### Table of crystals that contain sulfur with minimum optical phonon frequency and band gap

Here we collect minimum optical phonon frequency and band gap of 9 crystals that contain sulfur, each value calculated with PBE+D3 using GPAW.

| crystal | structure | min. optical phonon at Γ (cm⁻¹) | band gap (eV) |
|---|---|---|---|
| Ga4Te3S | P3m1 | 17 | 0.49 |
| Cd2SeS | P3m1 | 35 | 0.76 |
| ZnCdSeS | Pmm2 | 59 | 1.00 |
| CdZnS2 | P-4m2 | 70 | 1.47 |
| GaS | P6_3/mmc | 22 | 1.51 |
| ZnS | wurtzite | 70 | 2.23 |
| BaS | NiAs type | 50 | 2.33 |
| SiS2 | I-42d | 123 | 3.04 |
| Li2S | antifluorite | 352 | 3.36 |

We see a general tendency for a larger band gap to go with a higher minimum optical phonon frequency. Not every pair follows the pattern. For BaS and CdZnS2, the band gaps are 2.33 eV and 1.47 eV, so BaS has the larger band gap, yet the minimum optical phonon frequencies are 50 cm⁻¹ and 70 cm⁻¹, and the minimum optical phonon frequency of BaS is the lower one. Li2S has the highest minimum optical phonon frequency in the table, at 352 cm⁻¹, and Ga4Te3S the lowest, at 17 cm⁻¹. PBE+D3 usually gives band gaps smaller than those measured.